Crystals of four elements: elastic constant C44, elastic constant C11 and transverse speed of sound

For 14 crystals of four elements, the elastic constant C44, elastic constant C11 and transverse speed of sound were calculated with SevenNet-l3i5 using SevenNet, and the results are given below.

\begin{tabular}{lrrrr}
\hline
crystal & structure & C44 (GPa) & C11 (GPa) & transverse speed of sound (km/s) \\
\hline
Ba2ZnWO6 & Fm-3m & 71 & 151.54 & 2.46 \\
Ta5AlSiC3 & R3m & 101 & 285.89 & 2.60 \\
LaGa2BiO6 & P4/mmm & 94 & 274.69 & 3.23 \\
ZnHgAsBr & P3m1 & 4 & 48.04 & 1.14 \\
ZnGa4CdO8 & F-43m & 83 & 207.41 & 3.07 \\
ZnAl4CdO8 & F-43m & 107 & 241.71 & 3.97 \\
Zr3Al3PdRh2 & P-62m & 30 & 191.60 & 1.83 \\
AlCuIrRu & P4mm & 106 & 261.01 & 2.33 \\
Ba3HfSn2O9 & P4/mmm & 90 & 275.58 & 3.57 \\
LaTaS2O2 & R-3m & 50 & 160.98 & 2.46 \\
Ba2MnCdO4 & P4/mmm & 21 & 117.72 & 2.35 \\
Ag3Bi2SbTe6 & P-3m1 & 20 & 72.43 & 1.49 \\
AlCoNiCu & I-4m2 & 99 & 241.32 & 2.92 \\
TiTa2Cr2C5 & I4/mmm & 99 & 470.22 & 3.97 \\
\hline
\end{tabular}

Crystals with a higher elastic constant C11 mostly had a higher transverse speed of sound as well. One exception was Ta5AlSiC3: its elastic constant C11 was higher than that of ZnAl4CdO8 (285.89 GPa against 241.71 GPa), yet its transverse speed of sound was lower (2.60 km/s against 3.97 km/s).